### Results for the gap between filled and empty levels and change in volume per atom of oxygen-doped crystals that contain selenium

Using the unnamed code and PBEsol, we determined the gap between filled and empty levels and change in volume per atom of 6 oxygen-doped crystals that contain selenium. The table summarizes these results.

```
crystal       crystal structure                     defect  gap between filled and empty levels (eV)  change in volume (%)
CdAg2SnSe2S2               Fmm2  O-doped, cell of 32 atoms                                     0.000                 -2.44
In2Ag2Se3S                   C2  O-doped, cell of 32 atoms                                     0.000                 -2.85
Cu2ZnSnSe4                I-42m  O-doped, cell of 32 atoms                                     0.000                 -3.49
GaCuSe2                   I-42d  O-doped, cell of 40 atoms                                     0.102                 -1.80
Ag2HgSiSe2S2                 C2  O-doped, cell of 32 atoms                                     0.333                 -2.41
BaAl2Se2S2                 Cccm  O-doped, cell of 28 atoms                                     3.169                 -2.30
```

Crystals with a larger gap between filled and empty levels mostly showed a larger change in volume per atom as well. Against this tendency, the gap between filled and empty levels of O-doped Ag2HgSiSe2S2 (0.333 eV) exceeded that of O-doped GaCuSe2 (0.102 eV), while the change in volume per atom of O-doped Ag2HgSiSe2S2, at -2.41 %, was smaller than that of O-doped GaCuSe2, at -1.80 %. Of the crystals listed, O-doped GaCuSe2 had the largest change in volume per atom (-1.80 %) and O-doped Cu2ZnSnSe4 the smallest (-3.49 %).